## Calculated surface energy and mean nearest-neighbour distance of films with (10-11) faces

The table lists surface energy and mean nearest-neighbour distance for 7 films with (10-11) faces, calculated with SevenNet-l3i5 in SevenNet.

```
crystal       crystal structure    film  surface energy (J/m²)  mean nearest-neighbour distance (Å)
Ni2Pt(10-11)              P-3m1  10.7 Å                  2.066                               2.4643
MgB2(10-11)              P6/mmm   8.5 Å                  1.594                               1.9194
AlB2(10-11)              P6/mmm  14.2 Å                  1.277                               1.9033
Al4Co(10-11)               R-3m   4.9 Å                  1.128                               2.4895
CuAu4(10-11)               R-3m   7.6 Å                  0.907                               2.7168
RhPb(10-11)              P6/mmm  12.1 Å                  0.795                               2.6887
PtTe(10-11)                R-3m  10.1 Å                  0.714                               2.5858
```

- Crystals with a larger mean nearest-neighbour distance tend to have a lower surface energy.
- Not every pair fits. Although the mean nearest-neighbour distance of Ni2Pt(10-11) is larger than that of AlB2(10-11) (2.4643 Å, 1.9033 Å), its surface energy, 2.066 J/m², is higher than the 1.277 J/m² of AlB2(10-11).
- Although Ni2Pt(10-11) and Al4Co(10-11) almost match in mean nearest-neighbour distance, at 2.4643 Å and 2.4895 Å, their surface energies differ clearly, at 2.066 J/m² and 1.128 J/m².
- The surface energy is highest for Ni2Pt(10-11) (2.066 J/m²) and lowest for PtTe(10-11) (0.714 J/m²).